Calculated densities of states near the Fermi level of crystals of space group P-4m2

Below we give the densities of states near the Fermi level for 11 crystals of space group P-4m2, as calculated with r2SCAN in VASP. The crystal structures come from a prior relaxation with PBEsol. The mean atomic mass column reflects the composition only and is not a result of the calculations.

```
crystal      mean atomic mass (u)  DOS within 0.2 eV of the Fermi level (states/eV per atom)
Ge2SnPb                       118                                                      0.069
GeSn4C3                        73                                                      0.142
ZrSnSe4                        88                                                      0.151
Si4GeC3                        28                                                      0.170
RbVCuN2                        46                                                      0.260
Li2VSe2                        45                                                      0.291
GaSbP2                         63                                                      0.452
Sr3Zr3In2N2                    79                                                      0.529
TiNbO4                         34                                                      0.593
Y3Si2F                         57                                                      0.622
Ni3Pt3As2                     114                                                      0.974
```

Of all entries, Ni3Pt3As2 shows the highest density of states near the Fermi level, at 0.974 states/eV per atom, while Ge2SnPb shows the lowest density of states near the Fermi level, at 0.069 states/eV per atom. No systematic connection between mean atomic mass and density of states near the Fermi level appears in these data.